Below are densities of states near the Fermi level for 13 crystals that contain sulfur. They come from calculations with PBE, carried out in VASP. All structures had first been relaxed using PBE+D3(BJ). Unlike the other columns, the mean atomic mass is taken from the formula rather than calculated.

<table>
<tr><th>crystal</th><th>DOS within 0.2 eV of the Fermi level (states/eV per atom)</th><th>mean atomic mass (u)</th></tr>
<tr><td>ZrHfNbS6 (Cm)</td><td>0.33</td><td>61.7</td></tr>
<tr><td>VMoSeS3 (P3m1)</td><td>0.34</td><td>53.7</td></tr>
<tr><td>ReMoSeS3 (P3m1)</td><td>0.41</td><td>76.2</td></tr>
<tr><td>NbWS4 (P-6m2)</td><td>0.42</td><td>67.5</td></tr>
<tr><td>SnSO (P4/nmm)</td><td>0.44</td><td>55.6</td></tr>
<tr><td>TaWSe2S2 (P-6m2)</td><td>0.44</td><td>97.8</td></tr>
<tr><td>TaMoSe2S2 (P-6m2)</td><td>0.45</td><td>83.2</td></tr>
<tr><td>NbMoSeS3 (P3m1)</td><td>0.45</td><td>60.7</td></tr>
<tr><td>TiTaSe2S2 (P-6m2)</td><td>0.48</td><td>75.1</td></tr>
<tr><td>VBiS4 (P-6m2)</td><td>0.69</td><td>64.7</td></tr>
<tr><td>PbSO (P4/nmm)</td><td>0.73</td><td>85.1</td></tr>
<tr><td>VReSeS3 (P3m1)</td><td>0.76</td><td>68.7</td></tr>
<tr><td>NbS2 (R3m)</td><td>0.85</td><td>52.3</td></tr>
</table>

NbS2 has the highest density of states near the Fermi level here, at 0.85 states/eV per atom, and ZrHfNbS6 the lowest, at 0.33 states/eV per atom. Across these crystals, the mean atomic mass does not follow the density of states near the Fermi level in any obvious way. The 4 crystals that contain molybdenum have a mean density of states near the Fermi level of 0.41 states/eV per atom, the others one of 0.57 states/eV per atom.